**Minimum direct gap, ionisation energy and electron affinity of films that contain nitrogen**

The following table contains calculated values: the minimum direct gap, ionisation energy and electron affinity of 16 films that contain nitrogen, obtained with PBE0@PBE in GPAW. All structures were first relaxed with PBEsol, and the calculations were then performed on them.

```
crystal           crystal structure                     film  minimum direct gap (eV)  ionisation energy (eV)  electron affinity (eV)
YAlN2(11-20)                   P3m1                    8.6 Å                    3.552                     5.0                   1.477
In2PN(110)                        –    8 Å, N at the surface                    0.896                     5.7                   4.814
Li3AgHN(001)                      –  10 Å, Ag at the surface                    2.863                     5.9                   3.154
Al2B3SbN6(11-20)                  –   9 Å, Sb at the surface                    5.116                     6.1                   1.127
Al4N3F3(100)                     C2                   16.2 Å                    3.778                     6.1                   2.402
AlGaB2N4(11-20)                P3m1                    4.3 Å                    3.591                     6.2                   2.639
InN(110)                          –  11 Å, In at the surface                    1.446                     6.2                   4.833
Al2GaIn3N6(010)                  Cm                   14.9 Å                    2.423                     6.4                   3.927
BaCSNCl(010)                 P2_1/m                    6.9 Å                    5.878                     6.5                   0.784
CsCSN(100)                     Pnma                   11.9 Å                    5.965                     6.7                   0.740
MgSiN2(010)                  Pna2_1                   12.9 Å                    5.280                     6.8                   1.773
AlN(10-10)                 wurtzite                    8.1 Å                    4.629                     7.0                   2.406
GaN(110)                zinc blende                    9.5 Å                    3.526                     7.1                   3.524
Si3N4(0001)                  P6_3/m                    4.4 Å                    3.576                     7.1                   3.719
GaAl3N4(100)                 Pmn2_1                    6.3 Å                    4.531                     7.1                   2.614
AlNO4(100)                     P2_1                   11.6 Å                    4.687                     8.5                   3.854
```

As the minimum direct gap increases, the electron affinity mostly decreases. AlNO4(100) and YAlN2(11-20) form an exception: with minimum direct gap values of 4.687 eV and 3.552 eV, the electron affinity of AlNO4(100) (3.854 eV) is larger than that of YAlN2(11-20) (1.477 eV). YAlN2(11-20) (minimum direct gap 3.552 eV, electron affinity 1.477 eV) and Si3N4(0001) (minimum direct gap 3.576 eV, electron affinity 3.719 eV) agree closely in the first property and differ clearly in the second.